Table of volume per atom, density and minimum direct gap: crystals that contain selenium

Each row gives the calculated volume per atom, density and minimum direct gap of one of 10 crystals that contain selenium (PBE+D3, GPAW).

```
crystal             volume per atom (Å³)  density (g/cm³)  minimum direct gap (eV)
Pb2TeSe (P-4m2)                    43.75             5.89                    0.779
GaIn3TeSe3 (P3m1)                  30.19             5.35                    0.174
SiSe2 (Ibam)                       28.48             3.62                    1.907
CdSe (zinc blende)                 28.38             5.60                    0.585
Cd2SeS (P-4m2)                     26.61             5.24                    0.788
Zn2TeSe (P-4m2)                    25.38             5.52                    1.002
SnSeS (P2/m)                       24.98             5.09                    0.953
MgZnSe2 (P6_3mc)                   24.27             4.24                    1.707
ZnSe (wurtzite)                    22.65             5.29                    1.361
MgZn3Se2S2 (P3m1)                  21.77             4.22                    1.579
```

The minimum direct gap ranges from 0.174 eV for GaIn3TeSe3 to 1.907 eV for SiSe2. In most pairs of crystals, the one with the higher density has the smaller minimum direct gap. The trend fails for Pb2TeSe against GaIn3TeSe3. With the higher density (5.89 g/cm³ against 5.35 g/cm³), Pb2TeSe has the larger minimum direct gap (0.779 eV against 0.174 eV). The same holds for Zn2TeSe relative to Cd2SeS: with 5.52 g/cm³ against 5.24 g/cm³, Zn2TeSe has the higher density, and its minimum direct gap is nevertheless larger, at 1.002 eV against 0.788 eV. The 3 crystals that contain tellurium have a mean minimum direct gap of 0.652 eV, the others one of 1.269 eV.